For 9 crystals that contain silicon, mean nearest-neighbour distance and density were calculated with PW91 using Quantum ESPRESSO. The results are given below.

| crystal | mean nearest-neighbour distance (Å) | density (g/cm³) |
|---|---|---|
| Ta3Si (Pm-3n) | 2.6378 | 14.1 |
| SiO2 (P3_221) | 1.6224 | 2.5 |
| Ta2Si3Ge (Amm2) | 2.7121 | 9.4 |
| TiVSi2 (Pmmm) | 2.5531 | 4.6 |
| SiO2 (C222_1) | 1.6183 | 2.1 |
| TiNbSi2 (Pmmm) | 2.6011 | 5.3 |
| RuSi (CsCl type) | 2.5442 | 8.4 |
| LiHg2Si2 (P4/mbm) | 2.6009 | 7.7 |
| TiTaSi2 (Pmmm) | 2.5979 | 7.7 |

The density ranges from 2.1 g/cm³ for SiO2 (C222_1) to 14.1 g/cm³ for Ta3Si. Density and mean nearest-neighbour distance tend to move together here. Crystals with a higher density mostly show a larger mean nearest-neighbour distance. Compared with TiNbSi2, RuSi has a higher density (8.4 g/cm³ against 5.3 g/cm³) but a smaller mean nearest-neighbour distance (2.5442 Å against 2.6011 Å), contrary to the tendency. Of the crystals listed, 3 contain tantalum. Their mean density is 10.4 g/cm³, against 5.1 g/cm³ for the others. Along the series TiVSi2 4.6 g/cm³, TiNbSi2 5.3 g/cm³, TiTaSi2 7.7 g/cm³, where one element moves down its group, the density rises at each step.